### Results for crystals that contain arsenic: maximum zone-centre phonon frequency without LO shift and elastic constant C12

This section reports calculated maximum zone-centre phonon frequency without LO shift and elastic constant C12 for 13 crystals that contain arsenic. All values were obtained with PET-OMat-S as implemented in UPET 0.3.1.

| crystal | max. phonon at Γ, no LO shift (cm⁻¹) | C12 (GPa) |
|---|---|---|
| Al2B2AsN3 (P3m1) | 1053.3 | 223 |
| GaCu4AsO8 (I-4m2) | 687.5 | 108 |
| WAsO4 (I4_1/a) | 616.0 | 105 |
| AlGa2AsN4 (P-42m) | 615.7 | 115 |
| Al4CdAs4S (R3m) | 439.1 | 40 |
| Mg2ZnAs2 (I4/mmm) | 315.1 | 38 |
| Ga3In2As4P (I-4m2) | 312.4 | 21 |
| Ga2SbAs2P (I-4m2) | 308.1 | 22 |
| Na2CoNiAs2 (P-4m2) | 239.1 | 13 |
| Ga5Sb4As (R3m) | 237.9 | 27 |
| Ga2TlAs3 (I-4m2) | 236.7 | 24 |
| Zn2AsI (P3m1) | 169.5 | 38 |
| SnAs (rock salt) | 80.3 | 17 |

The elastic constant C12 ranges from 13 GPa for Na2CoNiAs2 to 223 GPa for Al2B2AsN3. Crystals with a higher maximum zone-centre phonon frequency without LO shift tend to have a higher elastic constant C12 as well, although the relation is not strict. One departure from the trend concerns Ga3In2As4P and Zn2AsI. With a maximum zone-centre phonon frequency without LO shift of 312.4 cm⁻¹, Ga3In2As4P lies above Zn2AsI at 169.5 cm⁻¹, but its elastic constant C12, 21 GPa, is lower than that of Zn2AsI, 38 GPa. The mean elastic constant C12 is 126 GPa for the 3 crystals that contain aluminium and 41 GPa for all other crystals in the table.